## Calculated band gap and effective electron mass of crystals that contain oxygen

The following table holds calculated band gap and effective electron mass for 7 crystals that contain oxygen. The calculations used rSCAN and were run in VASP. The crystal structures had been relaxed beforehand with PBEsol.

| crystal | band gap (eV) | electron mass (mₑ) |
|---|---|---|
| K3NaS2O8 (P-3m1) | 6.276 | 0.5 |
| SrCO3 (Pnma) | 4.984 | 1.0 |
| Sr2ZrHfO6 (Pmm2) | 4.106 | 0.6 |
| ScGa3O6 (R3) | 4.017 | 0.3 |
| ZrHfSn2O8 (P-1) | 3.275 | 0.4 |
| CsZr2BiO6 (P4/mmm) | 2.514 | 0.4 |
| Sc2SO2 (P6_3/mmc) | 2.388 | 0.8 |

Of the crystals in the table, K3NaS2O8 has the largest band gap, 6.276 eV, and Sc2SO2 the smallest band gap, 2.388 eV. In this table, the band gap and the effective electron mass are not related in any clear way.